**Computed values of change in volume per atom and distance to the site's neighbours for point defects in crystals that contain silicon**

Below are 10 point defects in crystals that contain silicon with their change in volume per atom and distance to the site's neighbours. All values are calculated, with MACE-MPA-0 in MACE 0.3.16.

| crystal | crystal structure | defect | change in volume (%) | mean distance to neighbours (Å) |
|---|---|---|---|---|
| Co3Si | P6_3/mmc | Sn-doped, cell of 24 atoms | 3.84 | 2.59 |
| SiGe3C4 | P-43m | Bi-doped, cell of 32 atoms | 3.68 | 2.25 |
| NiSi | Pnma | 25% Ge | 3.25 | 2.49 |
| CaSi | Cmcm | 25% Ga | 3.07 | 2.55 |
| Pd3PtSi2Ge2 | Pm | 12.5% Pb | 2.31 | 2.80 |
| Cu2HgSiTe4 | I-42m | Ag-doped, cell of 32 atoms | 1.50 | 2.77 |
| Co2NiIrSi4 | Pm | Cu-doped, cell of 32 atoms | 0.86 | 2.41 |
| SmMn2Si2 | I4/mmm | As-doped, cell of 25 atoms | 0.36 | 2.48 |
| RuSi | P2_13 | Mn-doped, cell of 32 atoms | −0.67 | 2.67 |
| SiGeSn2O8 | P2 | Al-doped, cell of 48 atoms | −0.75 | 1.91 |

Of the crystals listed, Pd3PtSi2Ge2 with 12.5% Pb has the largest distance to the site's neighbours (2.80 Å) and Al-doped SiGeSn2O8 the smallest distance to the site's neighbours (1.91 Å). The distance to the site's neighbours and the change in volume per atom do not appear to be related in any clear way here. For the crystals that contain germanium, 3 in all, the distance to the site's neighbours averages 2.32 Å, while the others average 2.57 Å. In distance to the site's neighbours, NiSi with 25% Ge and As-doped SmMn2Si2 are almost equal, at 2.49 Å and 2.48 Å. In change in volume per atom they are not, at 3.25 % and 0.36 %.